The table below gives the mean nearest-neighbour distances of 9 crystals that contain mercury, calculated with PET-OMat-S in UPET. I should add that the mean atomic mass comes from the formula, not from the calculations.

| crystal | structure | mean atomic mass (u) | mean nearest-neighbour distance (Å) |
|---|---|---|---|
| LiHgB2C2 | P-3m1 | 42.20 | 1.9221 |
| Cr2HgS4 | spinel | 61.83 | 2.4388 |
| Mg2ZnHgSe4 | Cm | 78.81 | 2.5570 |
| Zn2CdHgSe4 | P-42m | 94.96 | 2.5512 |
| MgCdHg2Te3S | Pm | 119.09 | 2.7004 |
| Hg3Pb5Se4S4 | R3m | 130.12 | 2.7730 |
| Cd5Hg3Te8 | Pm | 136.54 | 2.8735 |
| HgSe | rock salt | 139.78 | 2.9052 |
| Ta2HgMo | Heusler | 164.61 | 2.8648 |

Crystals with a higher mean atomic mass tend, on the whole, to have a larger mean nearest-neighbour distance as well. An exception can be seen in Zn2CdHgSe4, whose mean atomic mass (94.96 u) is higher than that of Mg2ZnHgSe4 (78.81 u), while its mean nearest-neighbour distance (2.5512 Å) is smaller than that of Mg2ZnHgSe4 (2.5570 Å). At 2.9052 Å, the mean nearest-neighbour distance of HgSe is the largest in the table. That of LiHgB2C2, at 1.9221 Å, is the smallest.

It is worth keeping in mind that not all of these crystals are necessarily possible to make. Calculations like these cannot tell, and some exist only on paper.